We look at 8 crystals of three elements. The table gives their volume per atom, band gap and density. The values were calculated in the unnamed plane-wave code with r2SCAN+D4+SOC.

| crystal | volume per atom (Å³) | band gap (eV) | density (g/cm³) |
|---|---|---|---|
| LuHO2 (Pmn2_1) | 10.77 | 4.8 | 8.0 |
| BiAsTe3 (C2/m) | 32.35 | 0.0 | 6.8 |
| SbAsTe3 (C2/m) | 31.04 | 0.0 | 6.2 |
| Zn2BiBr (R3m) | 30.30 | 0.0 | 5.7 |
| Zn2AsBr (R3m) | 25.02 | 0.0 | 4.7 |
| Zn2PBr (P3m1) | 23.50 | 0.2 | 4.3 |
| Zn2PCl (P3m1) | 22.08 | 0.0 | 3.7 |
| AlHO2 (Pmn2_1) | 6.99 | 7.0 | 3.6 |

Of all the crystals, BiAsTe3 has the largest volume per atom. It is 32.35 Å³. At the other end stands AlHO2, with 6.99 Å³. Crystals with a larger volume per atom mostly have a smaller band gap. Zn2PBr has a larger volume per atom than Zn2PCl (23.50 Å³ against 22.08 Å³). Yet its band gap is larger: 0.2 eV against 0.0 eV. 3 crystals in the table contain arsenic. Their mean volume per atom is 29.47 Å³. The other crystals have a mean volume per atom of 18.73 Å³.